Computed values for point defects in crystals that contain arsenic: distance to the site's neighbours and change in volume per atom

Below, 18 point defects in crystals that contain arsenic are compared by their distance to the site's neighbours and change in volume per atom, each calculated with SevenNet-0 as implemented in SevenNet.

| crystal | crystal structure | defect | mean distance to neighbours (Å) | change in volume (%) |
|---|---|---|---|---|
| Li2BiAsO6 | R3 | P-doped, cell of 40 atoms | 1.758 | -1.74 |
| SrAs2O6 | P-31m | Si-doped, cell of 27 atoms | 1.810 | -2.05 |
| Ga6SbAs2P3 | P3m1 | 5.56% Fe | 2.250 | -1.63 |
| RuAsP | Pmn2_1 | Co-doped, cell of 24 atoms | 2.286 | -1.71 |
| AlAs | wurtzite | S-doped, cell of 36 atoms | 2.409 | -0.89 |
| Al2AsP | R3m | Zn-doped, −1.2% biaxial strain in the (0001) plane, cell of 28 atoms | 2.421 | 0.13 |
| Al4SbAsP2 | R3m | Ge-doped, cell of 32 atoms | 2.470 | 0.92 |
| Al4GaInAs2P4 | C2 | S-doped, cell of 36 atoms | 2.472 | -0.67 |
| FeAsS | P2_1/c | 25% Sn | 2.515 | 4.02 |
| Ga4SbAsP2 | R3m | Se-doped, cell of 32 atoms | 2.535 | -1.20 |
| VBi2AsO8 | I-4 | Pb-doped, cell of 24 atoms | 2.544 | 1.40 |
| Al2Ga4AsP5 | Cm | 12.5% Sn | 2.548 | 1.73 |
| Al2InAsP2 | P3m1 | 12.5% Se | 2.602 | 1.38 |
| Al2Ga2Sb3As | R3m | Si-doped, cell of 32 atoms | 2.643 | -0.41 |
| Ga4SbAs3 | P3m1 | In-doped, cell of 32 atoms | 2.678 | 1.61 |
| Ga3In4As6P | R3m | 8.33% Pb | 2.761 | 1.01 |
| Al4Ga3Sb3As4 | R3m | Sn-doped, cell of 42 atoms | 2.776 | 1.48 |
| Ba3AsN | Pm-3m | 12.5% Te | 3.975 | -0.05 |

The change in volume per atom and the distance to the site's neighbours tend to rise together, with a larger change in volume per atom generally accompanied by a larger distance to the site's neighbours. FeAsS with 25% Sn does not fit this tendency: its change in volume per atom is larger than that of Ba3AsN with 12.5% Te (4.02 % against -0.05 %), yet its distance to the site's neighbours is smaller (2.515 Å against 3.975 Å). The change in volume per atom spans from -2.05 % for Si-doped SrAs2O6 up to 4.02 % for FeAsS with 25% Sn.